# Table of mean nearest-neighbour distances, crystals of three elements

Calculations with PBEsol+D3(BJ) in the unnamed plane-wave code gave mean nearest-neighbour distances for 14 crystals of three elements. The results are listed below. The column for mean atomic mass is not a result of the calculations. It is taken from the formula.

```
crystal           mean nearest-neighbour distance (Å)  mean atomic mass (u)
Sb2Te2S (R3m)                                  2.8684                106.16
Hg4Te3S (P-43m)                                2.6414                152.15
Hg2TeS (P-4m2)                                 2.6062                140.21
HfTiGe2 (P2_1/m)                               2.5804                 92.90
Hg4TeS3 (P-43m)                                2.5655                128.27
HfTiSi2 (P2_1/m)                               2.4878                 70.63
W2SeS3 (C2/m)                                  2.4081                 90.47
AlAgS2 (I-42d)                                 2.3038                 49.74
In2CS (P3m1)                                   2.2532                 68.43
HfTiC2 (Pmmn)                                  2.1763                 62.59
ScAgO2 (R-3m)                                  2.0509                 46.21
AlInO3 (R32)                                   1.9623                 37.96
Si2N2O (Cmc2_1)                                1.6656                 20.04
Sn2CO6 (C222)                                  1.6256                 38.38
```

A higher mean atomic mass mostly goes with a larger mean nearest-neighbour distance. Hg2TeS does not follow this. Its mean atomic mass is higher than that of Sb2Te2S, 140.21 u against 106.16 u. Yet its mean nearest-neighbour distance is smaller: 2.6062 Å against 2.8684 Å. Sb2Te2S has the largest mean nearest-neighbour distance in the table, 2.8684 Å. The smallest mean nearest-neighbour distance belongs to Sn2CO6, with 1.6256 Å.